## Calculated volume per atom and band gap of crystals of space group Cm that contain phosphorus

The entries in the table are the volume per atom and band gap of 17 crystals of space group Cm that contain phosphorus, computed with r2SCAN in the unnamed code.

| crystal | volume per atom (Å³) | band gap (eV) |
|---|---|---|
| Ga5InAsP5 | 21.695 | 0.770 |
| Nb8As3P5 | 16.565 | 0.000 |
| AlGaInAsP2 | 22.870 | 1.431 |
| Al6Sb3As2P | 25.630 | 0.915 |
| Ga2In2AsP3 | 23.461 | 1.080 |
| GaBP2 | 15.515 | 1.205 |
| GaIn2As2P | 25.539 | 0.575 |
| InB5P6 | 13.749 | 0.000 |
| Al3Ga5As4P4 | 21.554 | 1.681 |
| AlGa4Sb3P2 | 25.154 | 0.796 |
| In4SbP3 | 27.908 | 0.176 |
| In4SbP2N | 24.689 | 0.000 |
| Ga3In4AsP6 | 23.643 | 1.206 |
| Al4As2PN | 18.509 | 0.490 |
| AlGa2In2P5 | 22.370 | 1.837 |
| ScAlInBP4 | 18.847 | 0.159 |
| Al4In2Sb4AsP | 28.548 | 0.171 |

If the crystals are sorted by volume per atom, their band gap shows no clear pattern. Although the volume per atom is almost equal for AlGa4Sb3P2 (25.154 Å³) and In4SbP2N (24.689 Å³), the band gap differs markedly, 0.796 eV against 0.000 eV. We should keep in mind that such calculations do not show whether every one of these crystals can be made. Some are known only on paper.